# Ionisation energy and minimum direct gap of films with (11-20) faces

The table lists ionisation energy and minimum direct gap for 6 films with (11-20) faces. All values were calculated with PBE in GPAW with local orbitals. The crystal structures were relaxed beforehand with r2SCAN, a different method.

```
crystal            crystal structure              film  ionisation energy (eV)  minimum direct gap (eV)
ZnCd2TeSe2(11-20)               P3m1             6.6 Å                     5.5                     1.58
Ba2PCl(11-20)                   R-3m             9.2 Å                     3.0                     1.24
Si3Ge(11-20)                     R3m  15.5 Å, H-capped                     4.4                     0.91
SrGaSiH(11-20)                  P3m1             8.4 Å                     3.9                     0.73
MgGeN2(11-20)                    R3m             4.8 Å                     5.1                     0.71
CaCd2P2(11-20)                 P-3m1             6.5 Å                     4.5                     0.49
```

ZnCd2TeSe2(11-20) has the largest minimum direct gap in the table, 1.58 eV. The smallest minimum direct gap belongs to CaCd2P2(11-20), with 0.49 eV. The ionisation energy varies without clear relation to the minimum direct gap.